### Crystals that contain zinc: refractive index and band gap

Below are refractive index and band gap for 6 crystals that contain zinc. Every value comes from r2SCAN+D4 calculations done in the unnamed plane-wave code. Structures were relaxed beforehand with r2SCAN.

| crystal | structure | long-wavelength refractive index | band gap (eV) |
|---|---|---|---|
| Mg5Zn2O7 | C2/m | 1.9 | 3.741 |
| MgZnO2 | P3m1 | 1.9 | 2.999 |
| MgZn4O5 | C2/m | 2.1 | 2.091 |
| ZnS | R3m | 2.3 | 2.762 |
| ZnS | P6_3mc | 2.3 | 2.721 |
| Zn2SeS | R3m | 2.4 | 2.059 |

Sorting by refractive index roughly reverses the order by band gap, with a higher refractive index usually meaning a smaller band gap. Compared with MgZn4O5, ZnS (R3m) has a higher refractive index, 2.3 against 2.1, and nevertheless a larger band gap, 2.762 eV against 2.091 eV. The largest band gap in the table belongs to Mg5Zn2O7 (3.741 eV), the smallest band gap to Zn2SeS (2.059 eV).